The table below gives the shear modulus, Debye temperature and elastic constant C12 of 18 crystals that contain lanthanum, all calculated with LDA in CP2K.

| crystal | shear modulus (GPa) | elastic Debye temperature (K) | C12 (GPa) |
|---|---|---|---|
| LaAlO3 (cubic perovskite) | 152.1 | 713.0 | 138 |
| La2SnPbO6 (R-3) | 41.8 | 314.9 | 114 |
| LaN (rock salt) | 75.9 | 414.4 | 85 |
| LaCdHg2 (Heusler) | 20.8 | 157.6 | 65 |
| LaSc2S4I (P4/mmm) | 14.8 | 226.5 | 63 |
| LaPb3 (Cu3Au type) | 24.8 | 163.0 | 49 |
| LaZn (CsCl type) | 27.3 | 227.7 | 45 |
| LaAlGa (P-6m2) | 55.6 | 362.3 | 42 |
| La3Sn (Cu3Au type) | 26.3 | 201.5 | 39 |
| La3Pb (Cu3Au type) | 24.0 | 179.0 | 38 |
| La3Al (Cu3Au type) | 22.3 | 203.0 | 35 |
| LaAl2 (cubic Laves) | 49.3 | 373.1 | 34 |
| LaP (rock salt) | 49.4 | 337.7 | 28 |
| LaS (rock salt) | 41.2 | 305.4 | 27 |
| La3Mg (Cu3Au type) | 19.4 | 192.2 | 25 |
| LaAs (rock salt) | 46.3 | 294.6 | 23 |
| LaSb (rock salt) | 34.1 | 235.6 | 15 |
| LaBi (rock salt) | 31.7 | 197.9 | 14 |

- The shear modulus is highest for LaAlO3, at 152.1 GPa, and lowest for LaSc2S4I, at 14.8 GPa.
- There is a general tendency for the shear modulus to be higher where the Debye temperature is higher.
- LaSc2S4I goes against this: its Debye temperature is higher than that of LaPb3 (226.5 K against 163.0 K), yet its shear modulus is lower (14.8 GPa against 24.8 GPa).
- The shear modulus decreases consistently along LaN 75.9 GPa, LaP 49.4 GPa, LaAs 46.3 GPa, LaSb 34.1 GPa, LaBi 31.7 GPa, in which one element is exchanged for the one below it in the same group.
- The mean shear modulus is 69.8 GPa for the 4 crystals that contain aluminium and 34.1 GPa for all the others.